This report covers 7 films that contain bismuth. Their density of states near the Fermi level and work function were obtained from LDA calculations carried out in VASP and are given in the following table. The structures used here were relaxed beforehand with PBEsol.

```
crystal             crystal structure                     film  DOS within 0.2 eV of the Fermi level (states/eV per atom)  work function (eV)
Ti2Cr2BiSb3(10-10)                  –  14 Å, Bi at the surface                                                      0.628               4.788
InAu3BiSb(001)                 P2_1/m                    8.8 Å                                                      0.398               4.634
InBiSbAs(11-20)                   R3m                    4.1 Å                                                      0.374               4.438
MnBi(11-20)                 NiAs type                    6.3 Å                                                      0.656               4.415
PtBi2(001)                       Pa-3                   13.4 Å                                                      0.402               4.176
YBi(110)                    rock salt                    8.8 Å                                                      0.312               4.061
In2Bi(11-20)                    P-6m2                    8.1 Å                                                      0.532               3.952
```

A comparison of work function and density of states near the Fermi level across the table reveals no clear trend. InBiSbAs(11-20) and MnBi(11-20) have nearly the same work function (4.438 eV and 4.415 eV) but clearly different values of density of states near the Fermi level (0.374 states/eV per atom and 0.656 states/eV per atom). The density of states near the Fermi level ranges from 0.312 states/eV per atom for YBi(110) to 0.656 states/eV per atom for MnBi(11-20).